## Volume per atom and density for a set of crystals of four elements

This table contains 16 crystals of four elements. Their volume per atom and density were computed with optB88-vdW in CP2K. The column of mean atomic mass is taken from the formulae and does not depend on the calculations.

```
crystal      structure  volume per atom (Å³)  mean atomic mass (u)  density (g/cm³)
W4Te3Se2S3          Pm                  23.7                   114              8.0
AlPd3Pb2Cl2       Imm2                  23.8                   104              7.3
Ba2ZrHfO6        Fm-3m                  14.9                    64              7.2
V3WTe7Se            Pm                  25.6                   109              7.1
SnPbTeS         P4/mmm                  31.5                   121              6.4
TiNbSiGe          Pmmm                  16.3                    60              6.1
AlCuPt2F12         P-1                  12.2                    44              6.0
TiWSeS3           P3m1                  19.7                    68              5.7
LuScAs2O8        I-4m2                  12.4                    41              5.6
ZnPbSeS          P-6m2                  30.6                    96              5.2
Ga5Sb2AsP2          P1                  25.2                    73              4.8
GeSn3Se3S5          Pm                  24.1                    69              4.7
NaYI2F2            R3m                  26.4                    67              4.2
ZrHfBr4Cl4          P2                  29.8                    73              4.1
LiAgTcCl6           R3                  22.1                    47              3.6
BaSrLi2P2         Imm2                  24.1                    50              3.4
```

A general tendency is observed for the volume per atom and the mean atomic mass to rise together. One departure is seen for NaYI2F2, whose volume per atom of 26.4 Å³ is larger than the 23.7 Å³ of W4Te3Se2S3, while its mean atomic mass of 67 u is lower than the 114 u of W4Te3Se2S3. For the 3 crystals that contain lead, the mean volume per atom amounts to 28.6 Å³. For all others it is 21.3 Å³.